This table collects the calculated elastic constant C44, density and Young's modulus of 12 elemental crystals. All values come from LAK calculations carried out in VASP 6.6.1.

| crystal | structure | C44 (GPa) | density (g/cm³) | Young's modulus (GPa) |
|---|---|---|---|---|
| Rh | fcc | 161.6 | 11.79 | 336 |
| Au | fcc | 16.4 | 16.99 | 34 |
| Ir | fcc | 247.3 | 21.83 | 531 |
| Ru | fcc | 219.2 | 11.87 | 413 |
| Mo | bcc | 93.4 | 9.76 | 297 |
| Ge | diamond | 63.8 | 4.96 | 124 |
| Cr | bcc | 105.2 | 7.36 | 341 |
| Co | fcc | 157.9 | 8.46 | 242 |
| Ta | bcc | 84.7 | 15.81 | 170 |
| Ti | fcc | 73.4 | 4.37 | 114 |
| Ni | fcc | 143.8 | 8.74 | 274 |
| Na | bcc | 11.9 | 1.02 | 22 |

The values of Young's modulus span the interval between Na, with 22 GPa, and Ir, with 531 GPa. There is a general tendency for a higher Young's modulus to be accompanied by a higher elastic constant C44. One departure from the tendency involves Mo and Co. Although Mo has the higher Young's modulus of the two, at 297 GPa against 242 GPa, its elastic constant C44 of 93.4 GPa is lower than the 157.9 GPa of Co.